## Computed formation energy and volume per atom of crystals of space group Imma that contain indium

The following table gives calculated formation energy and volume per atom for 6 crystals of space group Imma that contain indium. The calculations used PET-OMAD-S as implemented in UPET 0.3.1. The mean atomic mass is given by the composition alone and requires no calculation of the crystal.

\begin{tabular}{lrrr}
\hline
crystal & formation energy (eV/atom) & mean atomic mass (u) & volume per atom (Å³) \\
\hline
InRuPb & 0.216 & 141.0 & 22.0 \\
AlIn & 0.168 & 70.9 & 21.2 \\
In2AsP & -0.031 & 83.9 & 21.5 \\
LaIn2 & -0.520 & 122.8 & 27.5 \\
BaIn2 & -0.524 & 122.3 & 31.3 \\
MgAlInS4 & -1.029 & 42.0 & 20.4 \\
\hline
\end{tabular}

- BaIn2 shows the largest volume per atom in the table (31.3 Å³), while MgAlInS4 shows the smallest volume per atom (20.4 Å³).
- In most pairs of crystals, the one whose volume per atom is larger also has the higher mean atomic mass.
- One departure from the trend concerns BaIn2 and InRuPb. The volume per atom is 31.3 Å³ for BaIn2 and 22.0 Å³ for InRuPb, while the mean atomic mass is 122.3 u and 141.0 u respectively, so the mean atomic mass of BaIn2 is lower.